### Table of maximum atomic spin moment, maximum shift of a host atom and outward shift of the neighbours for point defects in crystals that contain vanadium

In this round I calculated maximum atomic spin moment, maximum shift of a host atom and outward shift of the neighbours for 6 point defects in crystals that contain vanadium using GPAW with PBEsol, and I list the values here.

| crystal | crystal structure | defect | max. spin moment of an atom (μB) | max. shift of a host atom (Å) | mean outward shift of neighbours (Å) |
|---|---|---|---|---|---|
| V6GaGe | Pm-3 | Ge vacancy, cell of 31 atoms | 0.000 | 0.04 | 0.014 |
| VPtSi | half-Heusler | Si vacancy, cell of 23 atoms | 1.162 | 0.06 | 0.005 |
| VNiSi | half-Heusler | Si vacancy, cell of 23 atoms | 0.703 | 0.08 | 0.053 |
| ZrVAl6 | P4/mmm | Zr vacancy, cell of 31 atoms | 1.270 | 0.10 | -0.070 |
| VFeSb | half-Heusler | Fe vacancy, cell of 23 atoms | 0.752 | 0.15 | -0.040 |
| VGe3 | Pm-3n | Ge vacancy, cell of 31 atoms | 1.352 | 0.33 | -0.094 |

- I find the largest maximum atomic spin moment for the Ge vacancy in VGe3, at 1.352 μB, and the smallest maximum atomic spin moment for the Ge vacancy in V6GaGe, at 0.000 μB.
- On the whole, a smaller outward shift of the neighbours is mostly found in the crystals whose maximum atomic spin moment is larger.
- The trend fails for the Si vacancy in VPtSi and the Fe vacancy in VFeSb. The Si vacancy in VPtSi leads in maximum atomic spin moment, 1.162 μB to 0.752 μB, and yet its outward shift of the neighbours of 0.005 Å is larger than the -0.040 Å of the Fe vacancy in VFeSb.